Hydrogen vacancies in crystals that contain hydrogen: calculated outward shift of the neighbours and defect formation energy

Calculations with PBEsol in VASP 6.6.1 have given us the outward shift of the neighbours and defect formation energy of 11 hydrogen vacancies in crystals that contain hydrogen, which are set out in the table below.

| crystal | crystal structure | defect | mean outward shift of neighbours (Å) | defect formation energy (eV) |
|---|---|---|---|---|
| CeY2H9 | P-3m1 | H vacancy (next to 1 Ce, 10 H and 3 Y), cell of 35 atoms | -0.17 | 0.3 |
| TiH | rock salt | H vacancy, cell of 53 atoms | -0.03 | 0.9 |
| TiH2 | fluorite | H vacancy, cell of 47 atoms | -0.03 | 0.9 |
| NiH | rock salt | H vacancy, cell of 31 atoms | -0.02 | 0.4 |
| Mg2FeH6 | Fm-3m | H vacancy, cell of 35 atoms | 0.00 | 1.5 |
| CaMg3H8 | Immm | H vacancy (next to 1 Ca, 1 H and 2 Mg), cell of 23 atoms | 0.05 | 1.3 |
| K2PdH4 | I4/mmm | H vacancy (2-fold site), cell of 34 atoms | 0.11 | 0.4 |
| AlSnHN2 | P-6m2 | H vacancy, cell of 29 atoms | 0.15 | 0.5 |
| NaAl3H6Se2O14 | R-3m | H vacancy, cell of 25 atoms | 0.18 | 3.2 |
| KPH2SO3 | Cm | H vacancy, cell of 31 atoms | 0.26 | 2.4 |
| AgHF2 | R-3m | H vacancy, cell of 31 atoms | 0.46 | 2.2 |

The table suggests that a higher defect formation energy goes, more often than not, with a larger outward shift of the neighbours. This tendency does not hold everywhere. The H vacancy in TiH has a higher defect formation energy than the H vacancy in K2PdH4 (0.9 eV against 0.4 eV), yet its outward shift of the neighbours of -0.03 Å is smaller than the 0.11 Å of the H vacancy in K2PdH4. Another pair that departs from the tendency is the H vacancy in Mg2FeH6 and the H vacancy in AlSnHN2. Although the defect formation energy of the H vacancy in Mg2FeH6 is higher, at 1.5 eV compared with 0.5 eV, its outward shift of the neighbours is smaller, with 0.00 Å against 0.15 Å for the H vacancy in AlSnHN2. The defect energies are for neutral defects, taking the pure elements as the reservoir for the atoms that are added or removed.